**Band gaps for crystals of space group Cc**

Using GPAW with PBE0@PBE, we calculated the band gaps of 10 crystals of space group Cc, and the results are collected in the table. Geometries come from an earlier relaxation with PBE. Unlike the other columns, the mean atomic mass comes directly from the formula, not from calculation.

| crystal | mean atomic mass (u) | band gap (eV) |
|---|---|---|
| SiO2 | 20.03 | 8.15 |
| MgZn3O4 | 35.56 | 3.76 |
| Na3WN3 | 42.12 | 3.51 |
| AgHgAsS3 | 79.93 | 2.71 |
| Al2Se3 | 58.18 | 3.65 |
| AlAgSeS | 61.47 | 3.24 |
| Ga2PbO4 | 58.66 | 5.49 |
| Ga3As2P | 65.00 | 2.11 |
| SiGeO4 | 27.45 | 6.81 |
| NaHgAsS3 | 65.78 | 3.10 |

Among all entries, SiO2 shows the largest band gap (8.15 eV) and Ga3As2P the smallest (2.11 eV). In general, a higher mean atomic mass goes with a smaller band gap in this table.

Consider Ga2PbO4 and Na3WN3. Although the mean atomic mass of Ga2PbO4 is higher (58.66 u against 42.12 u), its band gap is larger: 5.49 eV against 3.51 eV. Of the entries, 4 contain oxygen. Their mean band gap is 6.05 eV, against 3.05 eV for the remainder.